### Computed formation energies across crystals that contain selenium

For 8 crystals that contain selenium, the formation energies were calculated with PBE using SIESTA, and the table gives the results. The mean atomic mass column is derived from each formula rather than computed.

<table>
<tr><th>crystal</th><th>formation energy (eV/atom)</th><th>mean atomic mass (u)</th></tr>
<tr><td>Ge2SeS (Pmm2)</td><td>-0.2697</td><td>64.1</td></tr>
<tr><td>Zn2TeSe (P4/mmm)</td><td>-0.2736</td><td>84.3</td></tr>
<tr><td>GaW4Se8 (F-43m)</td><td>-0.3661</td><td>110.5</td></tr>
<tr><td>ZnHg4Se5 (R3m)</td><td>-0.3764</td><td>126.3</td></tr>
<tr><td>Cs2Mg3SeN2 (P6/mmm)</td><td>-0.4477</td><td>55.7</td></tr>
<tr><td>In6Se7 (P2_1/m)</td><td>-0.5351</td><td>95.5</td></tr>
<tr><td>Cd3Se2S (Immm)</td><td>-0.5386</td><td>87.9</td></tr>
<tr><td>Cd4Se3S (Cm)</td><td>-0.6382</td><td>89.8</td></tr>
</table>

The formation energy does not follow the mean atomic mass in any clear way here. Of all entries, Ge2SeS reaches the highest formation energy (-0.2697 eV/atom) and Cd4Se3S the lowest (-0.6382 eV/atom).